### Table of band gap and mean nearest-neighbour distance for sheets that contain nitrogen

For each of 11 sheets that contain nitrogen, the table gives band gap and mean nearest-neighbour distance. The values come from calculations with PBEsol, carried out in GPAW.

```json
[
  {"crystal": "WBrN", "band gap (eV)": 0.00, "mean nearest-neighbour distance (Å)": 2.232},
  {"crystal": "ScNbBr2N2", "band gap (eV)": 0.77, "mean nearest-neighbour distance (Å)": 2.247},
  {"crystal": "VBrN", "band gap (eV)": 0.00, "mean nearest-neighbour distance (Å)": 2.151},
  {"crystal": "TiIN", "band gap (eV)": 0.00, "mean nearest-neighbour distance (Å)": 2.269},
  {"crystal": "Zr2BrN2Cl", "band gap (eV)": 1.77, "mean nearest-neighbour distance (Å)": 2.349},
  {"crystal": "HfMoN2Cl2", "band gap (eV)": 0.00, "mean nearest-neighbour distance (Å)": 2.258},
  {"crystal": "ZrIN", "band gap (eV)": 0.65, "mean nearest-neighbour distance (Å)": 2.440},
  {"crystal": "Zr4BrN4Cl3", "band gap (eV)": 1.79, "mean nearest-neighbour distance (Å)": 2.295},
  {"crystal": "NbBrN", "band gap (eV)": 0.00, "mean nearest-neighbour distance (Å)": 2.265},
  {"crystal": "HfTiN2Cl2", "band gap (eV)": 1.43, "mean nearest-neighbour distance (Å)": 2.249},
  {"crystal": "AlN", "band gap (eV)": 2.96, "mean nearest-neighbour distance (Å)": 1.804}
]
```

Although WBrN and HfTiN2Cl2 are close in mean nearest-neighbour distance, at 2.232 Å and 2.249 Å, they differ clearly in band gap, at 0.00 eV and 1.43 eV. A relation between mean nearest-neighbour distance and band gap cannot be made out from these values.